Here we look at 15 crystals that contain germanium. Their volume per atom and density were calculated with MACE-MPA-0, using MACE 0.3.16, and are collected in the table. Unlike the other columns, the mean atomic mass comes straight from the formula and not from the calculations.

| crystal | mean atomic mass (u) | volume per atom (Å³) | density (g/cm³) |
|---|---|---|---|
| Si2Ge (P6_3/mmc) | 43 | 16.49 | 4.323 |
| HfSi2GeO8 (P3m1) | 36 | 21.23 | 2.838 |
| ZrHf2GeSe8 (R3m) | 96 | 22.13 | 7.208 |
| TiNiGe (P4/nmm) | 60 | 14.16 | 7.004 |
| Ge2Pb2Te3Se (Pmmm) | 128 | 30.35 | 6.985 |
| Co3PtSi2Ge2 (Amm2) | 72 | 12.85 | 9.262 |
| MgGe2TeO6 (Fm-3m) | 39 | 12.15 | 5.373 |
| Zr2HfGeO8 (I-42m) | 47 | 11.26 | 6.900 |
| GePb4C3 (Amm2) | 117 | 21.81 | 8.922 |
| Li4Zn2SiGeO8 (Pm) | 24 | 11.01 | 3.650 |
| SiGe2SnO8 (Pmm2) | 35 | 10.00 | 5.812 |
| CoPt3SiGe3 (Pm) | 111 | 15.49 | 11.927 |
| ScGeBiTe2Se2 (Pmm2) | 106 | 29.71 | 5.906 |
| GeSn3Se4 (P4/mmm) | 93 | 26.40 | 5.854 |
| Fe4Si3Ge (R3) | 48 | 11.23 | 7.030 |

The density ranges from 2.838 g/cm³ for HfSi2GeO8 up to 11.927 g/cm³ for CoPt3SiGe3. As a rule, the density and the mean atomic mass rise together here, although the rule need not hold for every pair. A case that runs against it is Co3PtSi2Ge2, whose density of 9.262 g/cm³ exceeds the 6.985 g/cm³ of Ge2Pb2Te3Se, while its mean atomic mass of 72 u is lower than the value for Ge2Pb2Te3Se, 128 u. For Ge2Pb2Te3Se, the heavier atoms would by themselves raise the density. Each atom, however, occupies more room than in Co3PtSi2Ge2 (30.35 Å³ against 12.85 Å³), and this is why Ge2Pb2Te3Se ends up the less dense of the two. Splitting the table helps: the 5 crystals that contain oxygen average 4.915 g/cm³ in density, while the others average 7.442 g/cm³. Look at SiGe2SnO8 (density 5.812 g/cm³, mean atomic mass 35 u) and ScGeBiTe2Se2 (density 5.906 g/cm³, mean atomic mass 106 u): close in the one, clearly apart in the other.